## Point defects in crystals that contain boron: substitution energy, change in volume per atom and maximum atomic spin moment

The table below covers 7 point defects in crystals that contain boron. The substitution energy, change in volume per atom and maximum atomic spin moment in it were calculated with PBEsol, using the unnamed plane-wave code.

| crystal | crystal structure | defect | substitution energy (eV) | change in volume (%) | max. spin moment of an atom (μB) |
|---|---|---|---|---|---|
| CrBO3 | R-3c | Co-doped, cell of 40 atoms | 2.6 | -1.28 | 2.406 |
| FeCoB | Fmmm | Mn-doped, cell of 36 atoms | -0.1 | -0.14 | 1.788 |
| Fe2B | I4/mcm | C-doped, cell of 24 atoms | 1.7 | -0.33 | 1.712 |
| FeNi3B4 | Pm | Co-doped, cell of 32 atoms | 0.1 | -0.10 | 0.535 |
| BaGeB2O6 | R-3 | P-doped, cell of 40 atoms | 6.7 | 3.52 | 0.293 |
| GaBO3 | R-3c | Zn-doped, cell of 40 atoms | 6.2 | 2.83 | 0.176 |
| Ca3LiMgB3N6 | R-3m | C-doped, cell of 28 atoms | 4.3 | 1.22 | 0.172 |

Among these crystals, P-doped BaGeB2O6 has the highest substitution energy, 6.7 eV, while Mn-doped FeCoB has the lowest, -0.1 eV. Now compare substitution energy with change in volume per atom: crystals with a higher substitution energy mostly have a larger change in volume per atom too. Not every crystal fits, though. Co-doped CrBO3 has a substitution energy of 2.6 eV against -0.1 eV for Mn-doped FeCoB, but its change in volume per atom, at -1.28 %, is smaller than the -0.14 % of Mn-doped FeCoB. All defects here carry no charge. Their energies assume that atoms are exchanged with the pure elements.